For 11 crystals of 5 elements, the table gives the effective hole mass and volume per atom, all calculated in GPAW 26.7.0 at the PBEsol level.

| crystal | hole mass (mₑ) | volume per atom (Å³) |
|---|---|---|
| HfSi2Ge2SnN8 (P1) | 1.956 | 11.72 |
| ZnCdSiGeO6 (Pc) | 1.720 | 9.35 |
| Ba3SrTaNbO9 (P3m1) | 1.708 | 15.46 |
| BaSrZrTiO6 (Pmm2) | 1.300 | 13.39 |
| Ge2Sn2TeSeS2 (P1) | 0.827 | 24.22 |
| Ba2AlGaSi2H2 (Cm) | 0.642 | 20.29 |
| Zn3SiGe2C3S3 (P31c) | 0.499 | 14.59 |
| Cs4NaLiSb2Cl12 (I4/mmm) | 0.327 | 29.72 |
| Zn3Al3SbAs2Se3 (Cm) | 0.233 | 23.64 |
| Al2In2SbAsP2 (Pm) | 0.145 | 25.43 |
| Al3GaIn2Sb2As4 (C2) | 0.080 | 26.48 |

There is a general tendency here: the volume per atom is mostly smaller where the effective hole mass is larger. Not every pair fits. The effective hole mass of Ge2Sn2TeSeS2 is larger than that of Zn3SiGe2C3S3 (0.827 mₑ against 0.499 mₑ), and still the volume per atom of Ge2Sn2TeSeS2 is larger (24.22 Å³ against 14.59 Å³).